The table below lists the calculated change in volume per atom, distance to the site's neighbours and gap between filled and empty levels of 8 point defects in crystals that contain magnesium, obtained with HSE06 in the unnamed plane-wave code.

<table>
<tr><th>crystal</th><th>crystal structure</th><th>defect</th><th>change in volume (%)</th><th>mean distance to neighbours (Å)</th><th>gap between filled and empty levels (eV)</th></tr>
<tr><td>MgBi2O6</td><td>P4_2/mnm</td><td>As-doped, cell of 36 atoms</td><td>-3.2</td><td>1.88</td><td>1.2</td></tr>
<tr><td>Mg2VO3</td><td>Immm</td><td>N-doped, cell of 36 atoms</td><td>0.0</td><td>2.08</td><td>0.0</td></tr>
<tr><td>MgWO4</td><td>P2/c</td><td>12.5% Cu</td><td>0.1</td><td>2.10</td><td>3.4</td></tr>
<tr><td>MgAl2O4</td><td>spinel</td><td>S-doped, cell of 56 atoms</td><td>2.2</td><td>2.26</td><td>5.9</td></tr>
<tr><td>MgO</td><td>rock salt</td><td>Te-doped, cell of 54 atoms</td><td>4.4</td><td>2.35</td><td>2.6</td></tr>
<tr><td>MgGeP2</td><td>I-42d</td><td>25% Pb</td><td>4.6</td><td>2.57</td><td>1.8</td></tr>
<tr><td>MgCu2GeTe4</td><td>I-42m</td><td>Cd-doped, cell of 32 atoms</td><td>2.8</td><td>2.81</td><td>0.0</td></tr>
<tr><td>MgTiNi2Sb2</td><td>I-42d</td><td>12.5% Te</td><td>0.2</td><td>2.83</td><td>0.0</td></tr>
</table>

The largest distance to the site's neighbours in the table belongs to MgTiNi2Sb2 with 12.5% Te (2.83 Å), and the smallest to As-doped MgBi2O6 (1.88 Å). The distance to the site's neighbours and the change in volume per atom tend to rise together, with a larger distance to the site's neighbours generally accompanied by a larger change in volume per atom. Not every crystal follows this pattern. Compare MgTiNi2Sb2 with 12.5% Te and Te-doped MgO, whose distance to the site's neighbours values are 2.83 Å and 2.35 Å, respectively. Although the distance to the site's neighbours of MgTiNi2Sb2 with 12.5% Te is larger, its change in volume per atom (0.2 %) is smaller than that of Te-doped MgO (4.4 %). On average, the distance to the site's neighbours comes to 2.13 Å for the 5 crystals that contain oxygen and to 2.74 Å for the others.